Point defects in crystals that contain fluorine: maximum atomic spin moment and gap between filled and empty levels

The table lists the maximum atomic spin moment and gap between filled and empty levels of 6 point defects in crystals that contain fluorine, calculated with LDA in VASP. The crystal structures used here had been relaxed beforehand with PBE.

```
crystal	crystal structure	defect	max. spin moment of an atom (μB)	gap between filled and empty levels (eV)
BeF2	P3_121	Ga-doped, cell of 27 atoms	0.425	0.6
NaTeH6O6F	R3	H vacancy (site 1 of 2), cell of 29 atoms	0.552	0.4
CdPtF6	R-3	Pt vacancy, cell of 31 atoms	0.301	0.0
PbF2	fluorite	Ag-doped, cell of 24 atoms	0.227	0.0
NaAuF4	I4/mcm	Au vacancy, cell of 23 atoms	0.338	0.0
RbF	rock salt	F vacancy, cell of 31 atoms	0.015	0.0
```

The largest maximum atomic spin moment in the table is found for the H vacancy in NaTeH6O6F (0.552 μB), the smallest for the F vacancy in RbF (0.015 μB). In general, a larger gap between filled and empty levels goes with a larger maximum atomic spin moment in this table, although the relation does not hold for every pair. Against this tendency, the maximum atomic spin moment of Ga-doped BeF2 (0.425 μB) is smaller than that of the H vacancy in NaTeH6O6F (0.552 μB), even though the gap between filled and empty levels of Ga-doped BeF2 (0.6 eV) is larger than that of the H vacancy in NaTeH6O6F (0.4 eV).